## Effective electron mass, mean nearest-neighbour distance and effective hole mass in a set of sheets that contain tungsten

Using VASP at the PBE level, I obtained the effective electron mass, mean nearest-neighbour distance and effective hole mass for 8 sheets that contain tungsten, as tabulated below.

```
crystal,electron mass (mₑ),mean nearest-neighbour distance (Å),hole mass (mₑ)
W2Se3O,0.806,2.31,2.66
WMoTe2SeS,0.683,2.55,3.29
WMoTe2S2,0.624,2.54,4.38
WMoTe2Se2,0.505,2.61,0.66
WMoSe3S,0.447,2.48,0.54
WMoSe2S2,0.426,2.46,0.51
WTeSe,0.369,2.61,0.52
WSe2,0.335,2.55,0.43
```

WMoTe2S2 shows the largest effective hole mass in the table, 4.38 mₑ, while WSe2 shows the smallest, 0.43 mₑ. I observe a tendency for the effective electron mass to increase along with the effective hole mass, with some exceptions. Compare WMoTe2S2 and W2Se3O. The effective hole mass of WMoTe2S2 is larger (4.38 mₑ against 2.66 mₑ), but its effective electron mass is smaller (0.624 mₑ against 0.806 mₑ), contrary to the tendency.